Crystals that contain tin: formation energy, density and volume per atom

Using r2SCAN in VASP 6.6.1, we obtain the formation energy, density and volume per atom of 8 crystals that contain tin. The table below lists the results. The formula fixes the mean atomic mass, so this column does not depend on the calculations.

| crystal | structure | formation energy (eV/atom) | density (g/cm³) | volume per atom (Å³) | mean atomic mass (u) |
|---|---|---|---|---|---|
| Si5Sn | P-6m2 | 0.125 | 3.22 | 22.28 | 43.19 |
| Ba2TiSnS6 | P4mm | -1.520 | 4.08 | 25.81 | 63.36 |
| BaAg2SnS4 | C2/m | -0.751 | 5.28 | 23.61 | 75.00 |
| GaSnF5 | Immm | -2.625 | 4.27 | 15.76 | 40.49 |
| LaSn3 | Cu3Au type | -0.568 | 7.47 | 27.53 | 123.76 |
| Na2CdSn | P6_3/mmc | -0.280 | 4.25 | 27.08 | 69.27 |
| HgSnTeSe | Ima2 | -0.125 | 7.33 | 29.76 | 131.47 |
| SnSeS | P4/mbm | -0.190 | 5.25 | 24.22 | 76.58 |

The volume per atom ranges from 15.76 Å³ for GaSnF5 to 29.76 Å³ for HgSnTeSe. In most cases, a crystal with a larger volume per atom also has a higher mean atomic mass.

Compared with BaAg2SnS4, Ba2TiSnS6 has a larger volume per atom, 25.81 Å³ against 23.61 Å³, but a mean atomic mass that is lower, 63.36 u against 75.00 u. LaSn3 and Na2CdSn have nearly the same volume per atom, 27.53 Å³ and 27.08 Å³, but their mean atomic mass differs clearly: 123.76 u against 69.27 u.